## The minimum direct gaps of crystals that contain potassium

For 17 crystals that contain potassium, we calculated the minimum direct gaps with PBEsol, using GPAW. The results are collected in the table below. The crystal structures had been relaxed with r2SCAN before these calculations. The mean atomic mass is not produced by the calculations but is fixed by the formula.

| crystal | structure | minimum direct gap (eV) | mean atomic mass (u) |
|---|---|---|---|
| KScHf2O6 | Amm2 | 3.64 | 53.70 |
| K6Si2O7 | P2_1/c | 3.64 | 26.85 |
| KAlMo2O8 | P-3m1 | 3.63 | 32.16 |
| KPbBr3 | Pnma | 3.22 | 97.20 |
| KPb2Br5 | I4/mcm | 2.96 | 106.63 |
| KSn2Br5 | I4/mcm | 2.42 | 84.50 |
| K3AsS4 | I-42m | 2.19 | 40.06 |
| KGe2Br5 | I4/mcm | 2.11 | 72.98 |
| K2SeBr6 | Fm-3m | 1.81 | 70.73 |
| KBiS2 | R-3m | 1.67 | 78.05 |
| K5NaS3 | P-62m | 1.40 | 34.96 |
| RbKS3 | Cmc2_1 | 1.39 | 44.15 |
| K5NaSe3 | P-62m | 1.15 | 50.60 |
| K4ZnP2 | R-3m | 1.00 | 40.53 |
| K3Sb | P6_3/mmc | 0.42 | 59.76 |
| KGeI3 | cubic perovskite | 0.40 | 98.49 |
| K3P | P6_3/mmc | 0.33 | 37.07 |

For KGe2Br5 2.11 eV, KSn2Br5 2.42 eV, KPb2Br5 2.96 eV, which differ only in one element taken further down the same group, each step brings an increase in the minimum direct gap. The minimum direct gap and the mean atomic mass vary largely independently of each other across the table. Splitting the table, we find a mean minimum direct gap of 3.64 eV for the 3 crystals that contain oxygen and of 1.60 eV for all others.